### Table of crystals that contain antimony with their formation energy, density of states near the Fermi level and volume per atom

Here are 6 crystals that contain antimony with their formation energy, density of states near the Fermi level and volume per atom. The values come from PBE calculations run in VASP.

```
crystal    structure  formation energy (eV/atom)  DOS within 0.2 eV of the Fermi level (states/eV per atom)  volume per atom (Å³)
LaRu2SbO6         R3                     -1.5258                                                      0.687                12.420
Mg2SbBr         R-3m                     -0.6613                                                      0.071                27.171
AlCo2Sb       Pmn2_1                     -0.1525                                                      0.752                14.222
In4SbP2N        Pmm2                      0.0372                                                      0.221                25.621
Zn2GeSbP        P4mm                      0.1933                                                      0.328                22.687
AlB4Sb5          R3m                      0.3830                                                      0.115                20.415
```

There is a general tendency for the volume per atom to be smaller where the density of states near the Fermi level is higher, with some exceptions. AlCo2Sb doesn't fit that tendency. Its density of states near the Fermi level is higher than that of LaRu2SbO6 (0.752 states/eV per atom against 0.687 states/eV per atom), yet its volume per atom is larger (14.222 Å³ against 12.420 Å³).